Table of lattice parameter a, band gap and formation energy for crystals of space group I-42m that contain sulfur

Below are lattice parameter a, band gap and formation energy of 14 crystals of space group I-42m that contain sulfur. We calculated them with GPAW at the PBE level.

| crystal | a (Å) | band gap (eV) | formation energy (eV/atom) |
|---|---|---|---|
| TiAu4S4 | 5.939 | 0.0 | -0.257 |
| GaCd2CuS4 | 5.624 | 0.5 | -0.603 |
| KAg2SbS4 | 6.786 | 0.5 | -0.394 |
| KTaAg2S4 | 6.625 | 1.2 | -0.730 |
| ScCd2CuS4 | 5.703 | 1.3 | -0.901 |
| Li2TiCu2S4 | 5.702 | 1.5 | -0.926 |
| Mg2GaCuS4 | 5.554 | 1.5 | -0.994 |
| NaMn2InS4 | 5.831 | 1.6 | -0.729 |
| Li4TiS4 | 5.893 | 2.4 | -1.345 |
| Rb3NbS4 | 7.081 | 2.5 | -1.199 |
| K3PS4 | 6.826 | 2.5 | -0.911 |
| KNa2PS4 | 7.079 | 2.6 | -0.938 |
| Na3PS4 | 6.190 | 2.7 | -0.847 |
| Li3PS4 | 5.594 | 2.8 | -0.940 |

Knowing the lattice parameter a tells little about the band gap here. Along Li3PS4 5.594 Å, Na3PS4 6.190 Å, K3PS4 6.826 Å, every step down the group gives a higher value of lattice parameter a. KAg2SbS4 and K3PS4 have nearly the same lattice parameter a, 6.786 Å and 6.826 Å. Their band gap differs clearly: 0.5 eV against 2.5 eV.